## Lattice parameter a and density of states near the Fermi level of crystals of space group I4/mmm that contain germanium

Below, 13 crystals of space group I4/mmm that contain germanium are listed together with their lattice parameter a and density of states near the Fermi level. All values were obtained from calculations with HSE06 in the unnamed plane-wave code.

| crystal | a (Å) | DOS within 0.2 eV of the Fermi level (states/eV per atom) |
|---|---|---|
| CoGe2 | 3.280 | 0.39 |
| Sc2Ga4FeGe2 | 4.027 | 0.30 |
| TaNbGe | 3.813 | 0.42 |
| TaVGe | 3.763 | 0.53 |
| SrNi2Ge2 | 4.203 | 0.43 |
| SrPd2Ge2 | 4.443 | 0.45 |
| WGe2 | 3.315 | 0.11 |
| SrAg2Ge2 | 4.479 | 0.27 |
| SrCu2Ge2 | 4.283 | 0.27 |
| Cu3Ge | 3.743 | 0.20 |
| HfTaGe | 3.858 | 0.32 |
| Sc2Al4FeGe2 | 4.005 | 0.34 |
| NbGe2 | 3.370 | 0.25 |

No consistent connection is found here between density of states near the Fermi level and lattice parameter a. Averaged over the 4 crystals that contain strontium, the lattice parameter a is 4.352 Å, compared with 3.686 Å for the rest of the table. With 4.479 Å, the lattice parameter a of SrAg2Ge2 is the largest in the table. That of CoGe2, 3.280 Å, is the smallest.